# Calculated minimum direct gap, ionisation energy and electron affinity of films that contain nitrogen

Below are 15 films that contain nitrogen with their minimum direct gap, ionisation energy and electron affinity, as calculated in VASP 6.6.1 with PBE+D4. The crystal structures had been relaxed with PBEsol before these calculations.

```
crystal          crystal structure                     film  minimum direct gap (eV)  ionisation energy (eV)  electron affinity (eV)
Si2N2O(110)                 Cmc2_1                    4.7 Å                     3.56                     6.8                     3.4
Ga5B2N7(110)                     –   11 Å, B at the surface                     1.59                     6.2                     4.9
GaN(110)                         –  11 Å, Ga at the surface                     1.61                     5.8                     4.2
Al2GaP2N(11-20)               P3m1                    3.6 Å                     1.85                     5.6                     3.8
Ga2PN(100)                  Pmn2_1                    5.2 Å                     1.61                     5.6                     4.0
Al2Ga5N7(110)                    –  11 Å, Al at the surface                     1.88                     5.4                     3.8
InN(11-20)                wurtzite                    5.3 Å                     0.43                     5.2                     4.8
Na2LiN3O6(010)                Imm2                   10.3 Å                     2.49                     5.2                     2.8
In2PN(110)                       –    8 Å, N at the surface                     0.36                     4.8                     4.6
In2AsN(110)                      –    9 Å, N at the surface                     0.16                     4.8                     4.6
Ga5In2N7(110)                    –  11 Å, In at the surface                     0.23                     4.7                     4.4
AlN(110)                 rock salt                   17.2 Å                     1.26                     4.5                     3.3
Ca2BrN(11-20)                 R-3m                    7.3 Å                     1.25                     3.1                     1.8
CsLaCdN2(100)               Cmc2_1                    7.4 Å                     0.31                     2.5                     2.2
BaSrNF(11-20)                  R3m                    7.7 Å                     0.67                     2.1                     1.5
```

There is a rough trend that the ionisation energy is higher where the minimum direct gap is larger. The trend breaks for Na2LiN3O6(010) and Ga5B2N7(110). Na2LiN3O6(010) has a minimum direct gap of 2.49 eV and Ga5B2N7(110) one of 1.59 eV, yet the ionisation energy is 5.2 eV for Na2LiN3O6(010) and 6.2 eV for Ga5B2N7(110), so lower for Na2LiN3O6(010).

BaSrNF(11-20) and In2AsN(110) are a further case. With a minimum direct gap of 0.67 eV against 0.16 eV, BaSrNF(11-20) has the larger minimum direct gap, and still its ionisation energy is lower: 2.1 eV for BaSrNF(11-20), 4.8 eV for In2AsN(110). The minimum direct gap ranges from 0.16 eV for In2AsN(110) up to 3.56 eV for Si2N2O(110).